## Band gaps across a set of crystals of space group Imm2

For this exercise we calculated the band gaps of 10 crystals of space group Imm2 with PBEsol+SOC, using GPAW 26.7.0, and collected the results in the table. Each crystal structure was first relaxed with PBEsol, and the calculations started from these geometries. No calculation is behind the mean atomic mass. The formula of each crystal determines it.

```
crystal	mean atomic mass (u)	band gap (eV)
GaIn2As2P	80.0	0.000
Ga2InAs3	79.8	0.000
Al2InSb3	89.0	0.556
Al2BP3	26.3	0.710
Al2InAs3	65.6	0.946
Al3As2P	43.6	1.243
Al2GaAs2P	50.8	1.261
Al2InP3	43.6	1.410
Al2GaP3	36.1	1.439
AlGa2P3	43.2	1.456
```

A clean trend appears in Al2InP3 1.410 eV, Al2InAs3 0.946 eV, Al2InSb3 0.556 eV: with each step down the group, the band gap falls. In most cases, the crystal with the higher mean atomic mass has the smaller band gap. Compare Al2InP3 with Al2BP3. Although Al2InP3 has the higher mean atomic mass of the two (43.6 u against 26.3 u), its band gap of 1.410 eV is larger than the 0.710 eV of Al2BP3. If we take only the 5 crystals that contain indium, we find a mean band gap of 0.582 eV, compared with 1.222 eV for all others.